# Density of states near the Fermi level and mean nearest-neighbour distance of films that contain zinc

This table holds calculated density of states near the Fermi level and mean nearest-neighbour distance for 17 films that contain zinc. The method was PBEsol, and the program GPAW 26.7.0.

| crystal | crystal structure | film | DOS within 0.2 eV of the Fermi level (states/eV per atom) | mean nearest-neighbour distance (Å) |
|---|---|---|---|---|
| Zn2C(001) | P4_2/mnm | 6.6 Å | 0.2 | 1.94 |
| MnZn(110) | CsCl type | 4.2 Å | 1.4 | 2.58 |
| Zr4Zn2CoPd(110) | – | 10 Å, Co at the surface | 1.2 | 2.70 |
| Li2ZnGe(110) | F-43m | 8.6 Å | 0.1 | 2.56 |
| Ti3ZnFe2(110) | – | 12 Å, Zn at the surface | 0.8 | 2.52 |
| Zn2Al10Cd3(100) | – | 7 Å, Zn at the surface | 0.4 | 2.73 |
| LiZn(110) | CsCl type | 4.3 Å | 0.6 | 2.63 |
| Sc2ZnAl(110) | Heusler | 4.7 Å | 1.3 | 2.83 |
| ZnCu2(100) | I4/mmm | 3.9 Å | 0.4 | 2.49 |
| ZnAl4Pd(11-20) | R-3m | 4.2 Å | 0.5 | 2.52 |
| ZnAg2(0001) | – | 7 Å, Ag at the surface | 0.3 | 2.61 |
| ZnCrTe2(11-20) | R-3m | 7.9 Å | 0.4 | 2.67 |
| ZnCo2Ge(110) | Heusler | 4.0 Å | 1.5 | 2.44 |
| Zn2Al2Sn(010) | – | 14 Å, Sn at the surface | 0.3 | 2.75 |
| Li2ZnCd(111) | – | 8 Å, Zn at the surface | 0.5 | 2.71 |
| Zr2ZnPd(110) | – | 10 Å, Pd at the surface | 1.2 | 2.81 |
| Ti2Zn(001) | – | 11 Å, Ti at the surface | 1.4 | 2.70 |

No clear connection between the mean nearest-neighbour distance and the density of states near the Fermi level is apparent in these data. MnZn(110) and ZnAg2(0001) have nearly the same mean nearest-neighbour distance (2.58 Å and 2.61 Å) but clearly different values of density of states near the Fermi level (1.4 states/eV per atom and 0.3 states/eV per atom). Of all entries, ZnCo2Ge(110) has the highest density of states near the Fermi level (1.5 states/eV per atom) and Li2ZnGe(110) the lowest (0.1 states/eV per atom).